These 9 crystals that contain indium are listed with their densities of states near the Fermi level, which we calculated with PBE+D3(BJ) in Quantum ESPRESSO 7.5. We used structures already relaxed with PBEsol and did not relax them again. The formula alone gives the mean atomic mass. It does not depend on the calculations.

\begin{tabular}{lrrr}
\hline
crystal & structure & mean atomic mass (u) & DOS within 0.2 eV of the Fermi level (states/eV per atom) \\
\hline
AlInCO & P3m1 & 42.45 & 0.13 \\
InAuTe2 & P3m1 & 141.75 & 0.23 \\
InSbTe4 & Cmmm & 124.50 & 0.90 \\
CaIn2 & P6\_3/mmc & 89.91 & 0.17 \\
In3Au3Sb2N2 & P4mm & 120.69 & 0.41 \\
InAuS2 & P3m1 & 93.98 & 0.18 \\
In3Au3Bi2N2 & P4mm & 138.13 & 0.43 \\
Cs2InAuBr6 & P4/mmm & 105.70 & 0.09 \\
In3Sn2 & Fmmm & 116.38 & 0.51 \\
\hline
\end{tabular}

Crystals with a higher mean atomic mass tend to have a higher density of states near the Fermi level as well, though not in every case. InAuTe2 breaks this: its mean atomic mass is higher than that of In3Sn2, 141.75 u against 116.38 u, yet its density of states near the Fermi level is lower, 0.23 states/eV per atom against 0.51 states/eV per atom. The highest density of states near the Fermi level belongs to InSbTe4, at 0.90 states/eV per atom, and the lowest density of states near the Fermi level to Cs2InAuBr6, at 0.09 states/eV per atom.